# Bulk modulus and minimum optical phonon frequency across crystals of three elements

Below are bulk modulus and minimum optical phonon frequency of 11 crystals of three elements. None of the values is measured. They were computed in UPET 0.3.1 with PET-OMat-S.

| crystal | bulk modulus (GPa) | min. optical phonon at Γ (cm⁻¹) |
|---|---|---|
| HfAu2S3 (Cc) | 5.81 | 17 |
| Ge2Sn3Pb (Imm2) | 37.43 | 28 |
| Zn3Te2Se (C222) | 51.51 | 51 |
| Cu5AuSn2 (Amm2) | 100.94 | 61 |
| Ti2ZnSi (Pmmm) | 123.95 | 121 |
| Ti3Ta3Al2 (R32) | 138.62 | 78 |
| Fe3Ni5Pt4 (Amm2) | 148.64 | 70 |
| Nb5Mn5Si6 (P31m) | 157.54 | 93 |
| TaSbO5 (Pm) | 176.29 | 59 |
| VFeNi6 (Fm-3m) | 195.62 | 124 |
| VIr3O8 (Cmmm) | 234.34 | 165 |

Sorting by minimum optical phonon frequency roughly sorts by bulk modulus too. The crystals with a higher minimum optical phonon frequency mostly show a higher bulk modulus. Ti2ZnSi and TaSbO5 form an exception. Ti2ZnSi has a higher minimum optical phonon frequency (121 cm⁻¹ against 59 cm⁻¹). Its bulk modulus is lower all the same (123.95 GPa against 176.29 GPa). VIr3O8 has the highest bulk modulus in the table: 234.34 GPa. HfAu2S3 has the lowest: 5.81 GPa.